Calculated band gap and mean nearest-neighbour distance of crystals of space group Cmcm that contain oxygen

The table below lists the band gap and mean nearest-neighbour distance of 13 crystals of space group Cmcm that contain oxygen, calculated with PBE in VASP.

| crystal | band gap (eV) | mean nearest-neighbour distance (Å) |
|---|---|---|
| WO3 | 1.345 | 1.823 |
| CuSeO4 | 0.000 | 1.730 |
| KAuO2 | 1.418 | 2.198 |
| MoTeO6 | 0.194 | 1.901 |
| Na2FeO4 | 0.605 | 1.865 |
| LiTaO3 | 3.670 | 1.918 |
| NbCrO4 | 1.008 | 1.874 |
| CuO2 | 0.000 | 1.970 |
| CoSO4 | 0.484 | 1.575 |
| FeAgO2 | 0.000 | 2.036 |
| TaPO4 | 0.000 | 1.640 |
| SrCuO2 | 0.000 | 2.055 |
| VFeO4 | 0.000 | 1.765 |

The largest mean nearest-neighbour distance in the table belongs to KAuO2, at 2.198 Å. The smallest belongs to CoSO4, at 1.575 Å. Within this set, the mean nearest-neighbour distance shows no evident dependence on the band gap.